Calculations with UPET 0.3.1 at the PET-MAD-S 1.6 level supply the isotopically pure lattice thermal conductivity at 300 K, volume per atom and density of the 12 crystals of three elements assembled in the table. Mean atomic masses are included for reference and follow from the formulas rather than from any calculation.

```
crystal      structure  lattice thermal conductivity at 300 K, single isotopes (W/(m K))  volume per atom (Å³)  mean atomic mass (u)  density (g/cm³)
YNiBi     half-Heusler                                                                 7                  22.4                118.86            8.806
YNiSb     half-Heusler                                                                 7                  21.1                 89.79            7.064
Ga4BiAs3         P-43m                                                                15                  25.0                 89.08            5.926
TiCoSb    half-Heusler                                                                26                  16.6                 76.19            7.599
ScTaO4            P2/c                                                                 8                  11.6                 48.32            6.901
SrCaS2          P4/mmm                                                                10                  25.5                 47.95            3.118
MgBeSe2           P3m1                                                                18                  21.6                 47.81            3.668
Zn2SO           Pmc2_1                                                                19                  15.3                 44.70            4.858
LaAlO3            R-3c                                                                11                  10.8                 42.78            6.577
NbAlO4            C2/m                                                                14                  11.8                 30.65            4.327
AlB3N4            P3m1                                                               174                   7.0                 14.43            3.414
LiBO2            I-42d                                                                33                   7.1                 12.44            2.900
```

Averaged over the 3 crystals that contain aluminium, the isotopically pure lattice thermal conductivity at 300 K is 66 W/(m K), while the other crystals average 16 W/(m K). Taken together, the entries show the isotopically pure lattice thermal conductivity at 300 K falling as the mean atomic mass grows in most cases, so that a higher mean atomic mass mostly goes with a lower isotopically pure lattice thermal conductivity at 300 K. A counterexample is provided by TiCoSb, whose mean atomic mass is higher than that of LaAlO3 (76.19 u against 42.78 u) while its isotopically pure lattice thermal conductivity at 300 K is higher (26 W/(m K) against 11 W/(m K)). Likewise, Ga4BiAs3 has a higher mean atomic mass than SrCaS2, with 89.08 u against 47.95 u, but its isotopically pure lattice thermal conductivity at 300 K of 15 W/(m K) is nonetheless higher than that of SrCaS2, which is 10 W/(m K).